## Mean nearest-neighbour distance, density and formation energy of crystals of three elements

This table brings together 8 crystals of three elements and reports their mean nearest-neighbour distance, density and formation energy, which we compute with PET-OMat-S in UPET 0.3.1. The mean atomic mass in the table follows from the formula and not from the calculations.

```
crystal          mean nearest-neighbour distance (Å)  density (g/cm³)  mean atomic mass (u)  formation energy (eV/atom)
Hg3Te2Se (Imm2)                                2.777              7.4                155.99                       -0.17
NiAuSn2 (P-6m2)                                2.626             10.1                123.27                       -0.21
In4Ni3Pt (R3)                                  2.672             10.3                103.80                       -0.16
Sr4Te3S (Pm-3m)                                3.293              4.4                 95.67                       -1.78
TiNbGe2 (Pmmm)                                 2.653              7.1                 71.51                       -0.34
Cr2MoGe6 (C222)                                2.594              8.0                 70.64                        0.06
SrAs2C (R-3m)                                  2.141              3.0                 62.37                        0.15
MnFeNi (Cm)                                    2.421              8.8                 56.49                        0.04
```

Crystals with a higher formation energy tend to have a smaller mean nearest-neighbour distance. Hg3Te2Se and TiNbGe2 run against this trend: Hg3Te2Se has the higher formation energy (-0.17 eV/atom against -0.34 eV/atom), yet its mean nearest-neighbour distance is larger, 2.777 Å against 2.653 Å.